### Crystals of the Cu3Au type: lattice parameter a, shear modulus and elastic constant C12

For each of 7 crystals of the Cu3Au type, the table gives the lattice parameter a, shear modulus and elastic constant C12 as calculated with PET-OMat-S in UPET.

\begin{tabular}{lrrr}
\hline
crystal & a (Å) & shear modulus (GPa) & C12 (GPa) \\
\hline
NiAu3 & 4.013 & 25 & 138 \\
Ti3Sn & 4.159 & 26 & 91 \\
ScPd3 & 4.007 & 52 & 123 \\
ScNi3 & 3.701 & 67 & 117 \\
ScPt3 & 4.004 & 82 & 159 \\
Co3W & 3.591 & 128 & 195 \\
Ru3W & 3.859 & 155 & 227 \\
\hline
\end{tabular}

On the whole, a higher shear modulus goes with a higher elastic constant C12. Compare ScNi3 with NiAu3: the shear modulus is 67 GPa for ScNi3 and 25 GPa for NiAu3, so higher for ScNi3, whereas the elastic constant C12 of ScNi3, 117 GPa, is lower than that of NiAu3, 138 GPa. At 227 GPa, the elastic constant C12 of Ru3W is the highest in the table. The elastic constant C12 of Ti3Sn, at 91 GPa, is the lowest.